# On the density and volume per atom of crystals of space group P4_2/mnm

The table lists the density and volume per atom of 10 crystals of space group P4_2/mnm, calculated with PBEsol in VASP. The mean atomic mass was derived from the formula rather than computed.

```
crystal  mean atomic mass (u)  density (g/cm³)  volume per atom (Å³)
SnO2                    50.24             6.84                  12.2
SiO2                    20.03             4.23                   7.9
TaO2                    70.98            10.10                  11.7
MnO2                    28.98             4.67                  10.3
MgF2                    20.77             3.17                  10.9
Hf2N                   123.66            13.69                  15.0
WO2                     71.95            10.86                  11.0
Ta                     180.95            16.62                  18.1
ZnF2                    34.46             4.91                  11.7
GaO                     42.86             5.01                  14.2
```

Crystals with a larger volume per atom mostly had a higher mean atomic mass as well. GaO and WO2 went against this. GaO had the larger volume per atom, 14.2 Å³ against 11.0 Å³, but its mean atomic mass, 42.86 u, was lower than the 71.95 u of WO2.